**Crystals that contain tin: effective hole mass and formation energy**

We calculated the effective hole mass and formation energy of 15 crystals that contain tin. The method was r2SCAN, and the program was the unnamed code. The column for mean atomic mass needs no calculation. The formula of each crystal determines it.

| crystal | structure | mean atomic mass (u) | hole mass (mₑ) | formation energy (eV/atom) |
|---|---|---|---|---|
| Si7SnC8 | P3m1 | 25.7 | 0.608 | −0.1385 |
| SnP2H5CI3 | Amm2 | 48.2 | 0.790 | −0.0120 |
| SrSnS3 | P6_3mc | 60.5 | 0.696 | −1.1161 |
| SiGe2SnO8 | Imm2 | 35.0 | 1.408 | −2.0258 |
| SiGeSn2O8 | C2/m | 38.8 | 1.445 | −2.0217 |
| BeAu2SnS4 | I-4 | 81.2 | 0.246 | −0.3798 |
| Si9Ge2Sn | P31m | 43.1 | 0.205 | 0.0636 |
| Sn2PbO4 | P4_2/mbc | 72.7 | 0.977 | −1.1857 |
| IrSnSe | P2_1/c | 130.0 | 0.345 | −0.4580 |
| BaSnS3 | P6_3/mmc | 70.4 | 0.641 | −1.2609 |
| ZrSiGeSnO8 | P-1 | 36.6 | 1.708 | −2.4681 |
| CdSnPb2Se4 | R3m | 120.2 | 0.251 | −0.5976 |
| HfSiSn2O8 | Cmmm | 47.7 | 1.845 | −2.4959 |
| Cs4GeSnICl11 | Cm | 68.9 | 1.376 | −1.6767 |
| SnO2 | rutile | 50.2 | 1.422 | −1.8700 |

Effective hole mass and formation energy tend to move in opposite directions. Where the effective hole mass is larger, the formation energy is usually lower. An example against the trend is SnP2H5CI3. Its effective hole mass of 0.790 mₑ exceeds the 0.251 mₑ of CdSnPb2Se4. Its formation energy of −0.0120 eV/atom is nonetheless higher than that of CdSnPb2Se4, which is −0.5976 eV/atom. The mean formation energy is −2.0112 eV/atom for the 6 crystals that contain oxygen. It is −0.6196 eV/atom for all other crystals listed. The formation energy of Si9Ge2Sn is the highest in this set, at 0.0636 eV/atom. At the other end, HfSiSn2O8 has a formation energy of −2.4959 eV/atom.